# Distance to the site's neighbours and change in volume per atom of point defects in crystals that contain nitrogen

The values of distance to the site's neighbours and change in volume per atom in this table are calculated, not measured. They come from PET-MAD-S 1.6 runs in UPET for 10 point defects in crystals that contain nitrogen.

| crystal | crystal structure | defect | mean distance to neighbours (Å) | change in volume (%) |
|---|---|---|---|---|
| AlGa2N3 | P3m1 | 8.33% O | 2.01 | 0.11 |
| InAlN2 | Pmn2_1 | 6.25% O | 2.07 | 0.04 |
| InN | zinc blende | 6.25% Zr | 2.09 | −0.09 |
| WMo3N4 | P-6m2 | C-doped, cell of 32 atoms | 2.16 | 0.41 |
| Ta2N | P-31m | 16.7% O | 2.18 | 0.40 |
| SiGe5N8 | I-4 | 6.25% S | 2.19 | 4.13 |
| ZrTiN2 | C2/m | 25% Nb | 2.23 | −1.77 |
| TaWMoN3 | P3m1 | Zr-doped, cell of 24 atoms | 2.25 | 1.43 |
| Zr2HfTiN4 | Pmm2 | 25% Bi | 2.39 | 4.68 |
| Zr3N2 | R-3c | 16.7% Pb | 2.64 | 5.53 |

The change in volume per atom is largest for Zr3N2 with 16.7% Pb, with 5.53 %. It is smallest for ZrTiN2 with 25% Nb, with −1.77 %. Sorting by distance to the site's neighbours roughly sorts by change in volume per atom in the same direction. The match is not exact.

ZrTiN2 with 25% Nb and AlGa2N3 with 8.33% O do not fit the tendency. The distance to the site's neighbours is 2.23 Å for ZrTiN2 with 25% Nb and 2.01 Å for AlGa2N3 with 8.33% O. The change in volume per atom is −1.77 % for ZrTiN2 with 25% Nb and 0.11 % for AlGa2N3 with 8.33% O, so the change in volume per atom of ZrTiN2 with 25% Nb is smaller. ZrTiN2 with 25% Nb and Zr-doped TaWMoN3 match closely in distance to the site's neighbours (2.23 Å, 2.25 Å). Their change in volume per atom values of −1.77 % and 1.43 % do not.